**Volumes per atom of crystals that contain zirconium: calculated values**

For 15 crystals that contain zirconium, the volumes per atom were calculated with the unnamed code at the PBE level. The results are given in the table. The column for the mean atomic mass is given by the formula and does not depend on the calculations.

| crystal | structure | volume per atom (Å³) | mean atomic mass (u) |
|---|---|---|---|
| ZrH6 | R-3c | 6.4 | 13.90 |
| ZrTi3C4 | Cmmm | 10.9 | 35.36 |
| ZrC | NiAs type | 13.0 | 51.62 |
| ZrSi3O8 | P-42m | 13.2 | 25.29 |
| ZrSi3 | P6/mmm | 15.9 | 43.87 |
| ZrSi2 | I4_1/amd | 17.3 | 49.13 |
| BaZr2O5 | P4/mmm | 17.7 | 49.97 |
| ZrB | zinc blende | 18.5 | 51.02 |
| ZrSi2 | fluorite | 20.8 | 49.13 |
| ZrPb2O3 | P6/mmm | 22.0 | 92.27 |
| ZrPb2O3 | P4/mmm | 22.3 | 92.27 |
| Zr2Pb3C3 | P6/mmm | 24.1 | 105.01 |
| Zr4W | Pm-3m | 25.0 | 109.75 |
| Ca2ZrN2 | R-3m | 27.1 | 39.88 |
| KZr2 | P6/mmm | 28.5 | 73.85 |

Where the mean atomic mass is higher, the volume per atom is mostly larger too. Not every pair fits. For ZrC the mean atomic mass is 51.62 u and the volume per atom is 13.0 Å³. For Ca2ZrN2 they are 39.88 u and 27.1 Å³. The volume per atom of ZrC is smaller, although its mean atomic mass is higher.